## Crystals of space group P-3m1: maximum atomic spin moments

The table below gives the maximum atomic spin moments of 7 crystals of space group P-3m1, calculated with MS2 in VASP. The structures used here had already been relaxed with another method, PBE. The mean atomic mass in the table is not a calculated result. It follows directly from the chemical formula.

| crystal | max. spin moment of an atom (μB) | mean atomic mass (u) |
|---|---|---|
| FePd2 | 3.19 | 89.56 |
| FePt2 | 3.17 | 148.67 |
| FeCo2 | 2.68 | 57.90 |
| Al5CoAg2 | 1.12 | 51.20 |
| TiSn | 1.05 | 83.29 |
| Hg3Ru9BC2 | 0.61 | 103.08 |
| Hg3Ru9B2C | 0.60 | 103.00 |

Of all the crystals listed, FePd2 has the largest maximum atomic spin moment (3.19 μB) and Hg3Ru9B2C the smallest (0.60 μB). For this set of crystals, mean atomic mass and maximum atomic spin moment appear to be unrelated.